# Table: mean nearest-neighbour distance, work function and net spin moment per atom of films with (001) faces

Using VASP 6.6.1 at the PBEsol level, we calculated the mean nearest-neighbour distance, work function and net spin moment per atom of 11 films with (001) faces. The values are listed below.

| crystal | crystal structure | film | mean nearest-neighbour distance (Å) | work function (eV) | net moment per atom (μB) |
|---|---|---|---|---|---|
| Co3Pd2(001) | – | 8 Å, Pd at the surface | 2.44 | 4.5 | 1.24 |
| CrFeSi2(001) | P2_1 | 13.5 Å | 2.28 | 4.7 | 0.29 |
| Mg2TiAl3Cu2(001) | – | 14 Å, Ti at the surface | 2.55 | 3.0 | 0.16 |
| GdY2P3(001) | – | 8 Å, Y at the surface | 2.78 | 3.9 | 1.17 |
| AlCoCu3(001) | – | 10 Å, Co at the surface | 2.42 | 4.6 | 0.22 |
| Mn3Ni2S5(001) | – | 12 Å, Ni at the surface | 2.27 | 5.2 | 1.11 |
| Co(001) | fcc | 14.0 Å | 2.42 | 4.8 | 1.63 |
| CoRuSi2(001) | P2_1 | 13.7 Å | 2.33 | 4.6 | 0.06 |
| Co2Cu3(001) | Immm | 18.9 Å | 2.43 | 4.5 | 0.62 |
| AlCoRu(001) | – | 8 Å, Ru at the surface | 2.47 | 4.6 | 0.79 |
| Co2Si(001) | Pnma | 13.9 Å | 2.28 | 4.7 | 0.26 |

- On the whole, the work function is smaller where the mean nearest-neighbour distance is larger.
- AlCoRu(001) and Co2Cu3(001) go against this tendency. The mean nearest-neighbour distance is larger for AlCoRu(001) (2.47 Å) than for Co2Cu3(001) (2.43 Å), whereas the work function of AlCoRu(001), 4.6 eV, is larger than that of Co2Cu3(001), 4.5 eV.
- The work function ranges from 3.0 eV for Mg2TiAl3Cu2(001) to 5.2 eV for Mn3Ni2S5(001).